**Table of density, mean nearest-neighbour distance and formation energy for crystals that contain praseodymium**

This table gives the density, mean nearest-neighbour distance and formation energy of 8 crystals that contain praseodymium. The values come from MACE-MPA-0 calculations run in MACE. No calculation was needed for the mean atomic mass. The formula determines it.

| crystal | density (g/cm³) | mean nearest-neighbour distance (Å) | mean atomic mass (u) | formation energy (eV/atom) |
|---|---|---|---|---|
| Pr2TiAlO6 (R-3) | 6.5 | 2.02 | 45.3 | -3.327 |
| PrTiO3 (R-3c) | 6.4 | 2.10 | 47.4 | -3.285 |
| Pr2MgSnO6 (P4/mmm) | 6.7 | 2.13 | 52.1 | -2.702 |
| PrMn2Ge2C (P4/mmm) | 7.5 | 2.30 | 68.0 | -0.389 |
| PrBi2IO4 (P4/mmm) | 7.9 | 2.48 | 93.7 | -2.043 |
| PrZn5 (P6/mmm) | 7.2 | 2.71 | 78.0 | -0.303 |
| PrPd2Sb2 (I4/mmm) | 8.6 | 2.82 | 119.5 | -0.797 |
| PrSbTe (P4/nmm) | 7.0 | 3.19 | 130.1 | -1.203 |

The largest value of the mean nearest-neighbour distance is 3.19 Å, for PrSbTe. The smallest is 2.02 Å, for Pr2TiAlO6. As a rule, a higher mean atomic mass comes with a larger mean nearest-neighbour distance. The trend is clear but not strict. PrBi2IO4 and PrZn5 form an exception. The mean atomic mass of PrBi2IO4 is 93.7 u, against 78.0 u for PrZn5. The mean nearest-neighbour distance of PrBi2IO4 is 2.48 Å, which is smaller than the 2.71 Å of PrZn5.